Point defects in crystals that contain molybdenum and their calculated maximum shift of a host atom and maximum atomic spin moment

The table lists the maximum shift of a host atom and maximum atomic spin moment of 11 point defects in crystals that contain molybdenum, as calculated with PBEsol in VASP 6.6.1.

| crystal | crystal structure | defect | max. shift of a host atom (Å) | max. spin moment of an atom (μB) |
|---|---|---|---|---|
| CoMo15 | Pm-3m | Mo vacancy (site 2 of 4), cell of 31 atoms | 0.03 | 1.2 |
| TaCo4Mo | F-43m | Co-on-Mo antisite, cell of 24 atoms | 0.11 | 1.4 |
| HfCo4Mo | F-43m | Mo-on-Co antisite, cell of 24 atoms | 0.12 | 0.1 |
| Na2MoO4 | spinel | Na vacancy, cell of 27 atoms | 0.14 | 0.1 |
| CsAlMo2O8 | P-3m1 | Al-on-Mo antisite, cell of 36 atoms | 0.15 | 0.8 |
| Fe3Mo | P6_3/mmc | Mo-on-Fe antisite, cell of 24 atoms | 0.16 | 0.8 |
| MoPO5 | P4/n | Mo vacancy, cell of 27 atoms | 0.19 | 1.3 |
| Li12WMoN8 | P-4m2 | Li vacancy (site 1 of 4), cell of 43 atoms | 0.20 | 0.1 |
| K2MoCl6 | Fm-3m | Cl vacancy, cell of 35 atoms | 0.22 | 1.8 |
| MoPbO4 | I4_1/a | O vacancy, cell of 23 atoms | 0.82 | 1.3 |
| W3MoO12 | P4 | W vacancy (site 2 of 3), cell of 31 atoms | 1.77 | 0.3 |

Within this set of crystals, the maximum shift of a host atom shows no evident dependence on the maximum atomic spin moment.